The densities of states near the Fermi level listed here for 18 crystals of space group Pm are calculated values (LAK, VASP 6.6.1). Relaxation of the structures had been done earlier, with r2SCAN. The mean atomic mass is given by the formula rather than calculated.

| crystal | DOS within 0.2 eV of the Fermi level (states/eV per atom) | mean atomic mass (u) |
|---|---|---|
| NbPt2Mo | 0.80 | 144.8 |
| HfTiMo2Si4 | 0.59 | 66.3 |
| Ti4AlSi3 | 0.50 | 37.8 |
| HfTa3Si2Ge2 | 0.49 | 115.3 |
| HfTi2NiSi4 | 0.49 | 55.7 |
| TiCo2PtSi4 | 0.48 | 59.1 |
| In3CuAg2Sn2 | 0.38 | 107.6 |
| HfNb2NiSi4 | 0.33 | 66.9 |
| HfNiRu2Si4 | 0.28 | 69.0 |
| TaSi3Ge2C2 | 0.27 | 54.3 |
| Cu2AgGe | 0.25 | 76.9 |
| CoNiPd2Si4 | 0.25 | 55.4 |
| Cu3Ag3Sn2 | 0.25 | 94.0 |
| CoNi2PdSi4 | 0.24 | 49.4 |
| PdPt3Ge4 | 0.24 | 122.8 |
| Pd3PtSi2Ge2 | 0.23 | 89.5 |
| NiPd2IrSi4 | 0.23 | 72.0 |
| Pt2Ir2Si3Ge | 0.12 | 116.4 |

NbPt2Mo has the highest density of states near the Fermi level in the table (0.80 states/eV per atom), and Pt2Ir2Si3Ge has the lowest density of states near the Fermi level (0.12 states/eV per atom). The table shows no clear relation between density of states near the Fermi level and mean atomic mass. Averaged over the 4 crystals that contain titanium, the density of states near the Fermi level is 0.52 states/eV per atom, against 0.31 states/eV per atom for the rest.